# Calculated minimum direct gap and energy above the bulk for sheets that contain gallium

For 10 sheets that contain gallium, the minimum direct gap and energy above the bulk were calculated with rev-vdW-DF2, using Quantum ESPRESSO 7.5, and the results are collected in the following table.

```
crystal	form	minimum direct gap (eV)	energy above the bulk (J/m²)
GaBi2SbTe6	single layer	0.7	0.4
GaInTeSe	3 layers	0.9	0.4
GaIn5Se4S2	2 layers	1.0	0.3
Ga2InSe3	2 layers	1.1	0.3
Ga5InTe6	single layer	1.3	0.3
Ga2Se5	2 layers	1.4	0.3
Ga2SeS	2 layers	1.7	0.3
GaS	4 layers	1.7	0.3
GaInSeS	single layer	1.8	0.3
GaSe	single layer	2.0	0.2
```

Of the crystals listed, GaSe has the largest minimum direct gap, 2.0 eV, and GaBi2SbTe6 the smallest, 0.7 eV. On the whole, the crystals with the larger minimum direct gap are those with the lower energy above the bulk. Of the crystals in the table, 3 contain tellurium. Their mean minimum direct gap is 1.0 eV, and that of the others 1.5 eV.